**Calculated electron affinity and ionisation energy of films that contain silicon**

Listed here are 12 films that contain silicon with their electron affinity and ionisation energy, all calculated with HSE06@PBE using GPAW. The structures used had previously been relaxed with PBEsol.

| crystal | crystal structure | film | electron affinity (eV) | ionisation energy (eV) |
|---|---|---|---|---|
| SnSiO4(100) | P-42_1m | 4.5 Å | 4.9 | 9.3 |
| In2Si2O7(110) | C2/m | 15.6 Å | 4.5 | 8.7 |
| SiGeO4(001) | P2_1/c | 9.4 Å | 4.0 | 8.5 |
| Si3N4(0001) | P6_3/m | 4.4 Å | 4.1 | 6.7 |
| ZnSiN2(11-20) | R3m | 7.6 Å | 3.9 | 6.5 |
| MgSiN2(11-20) | R3m | 6.2 Å | 2.9 | 5.8 |
| Si3Br(0001) | – | 10 Å, H-capped, Br at the surface | 4.1 | 5.5 |
| Si3Ge(100) | Pmn2_1 | 5.8 Å, H-capped | 3.0 | 5.1 |
| SiSn(11-20) | P3m1 | 8.5 Å, H-capped | 3.2 | 4.9 |
| Si2Ge3Sn(010) | Imm2 | 18.2 Å, H-capped | 3.4 | 4.4 |
| ZrSiC2(11-20) | R3m | 9.9 Å | 2.5 | 4.0 |
| Mg2Si(111) | – | 15 Å, Mg at the surface | 2.6 | 3.5 |

The electron affinities and ionisation energies broadly rise together: crystals with a larger electron affinity mostly show a higher ionisation energy. The tendency does not hold for Si2Ge3Sn(010) and MgSiN2(11-20). Here the crystal with the larger electron affinity, Si2Ge3Sn(010) (3.4 eV against 2.9 eV), has the lower ionisation energy (4.4 eV against 5.8 eV). Another exception is found for Si3Br(0001) and ZnSiN2(11-20). Of the two, Si3Br(0001) has the larger electron affinity, at 4.1 eV against 3.9 eV, but its ionisation energy (5.5 eV) is lower than that of ZnSiN2(11-20) (6.5 eV). For the 3 crystals that contain oxygen, the electron affinity averages 4.5 eV. The remaining entries average 3.3 eV.